Elastic constant C44, bulk modulus and mean nearest-neighbour distance for a set of crystals of three elements

Listed are 8 crystals of three elements together with their elastic constant C44, bulk modulus and mean nearest-neighbour distance. The numbers come from calculations with MACE-MPA-0, run in MACE 0.3.16. The mean atomic mass is not a calculated result. It follows directly from the chemical formula.

```
crystal                    C44 (GPa)  bulk modulus (GPa)  mean nearest-neighbour distance (Å)  mean atomic mass (u)
Ta2MoSi6 (I4/mmm)             146.75              209.53                                 2.63                 69.60
MgAl2O4 (spinel)              140.37              185.96                                 1.94                 20.32
MnCoP (P-62m)                 113.10              146.93                                 2.25                 48.28
MgSnO3 (cubic perovskite)      65.58              163.95                                 2.18                 38.20
WSeO6 (P4/mmm)                 55.16              128.50                                 1.87                 44.85
Cu6AgPt (P-6m2)                34.18              136.97                                 2.61                 85.53
TaNbS8 (P422)                  31.33               54.47                                 2.30                 53.03
MgZn2Te3 (P3m1)                14.21               42.13                                 2.72                 89.64
```

- The highest elastic constant C44 in the table belongs to Ta2MoSi6, at 146.75 GPa. At the other end, MgZn2Te3 has the lowest elastic constant C44, at 14.21 GPa.
- By and large, the elastic constant C44 and the bulk modulus rise together here: where the elastic constant C44 is higher, the bulk modulus is usually higher too.
- Compare MnCoP with MgSnO3. The elastic constant C44 is 113.10 GPa for MnCoP and 65.58 GPa for MgSnO3, so MnCoP has the higher elastic constant C44. Even so, its bulk modulus is lower: 146.93 GPa against 163.95 GPa.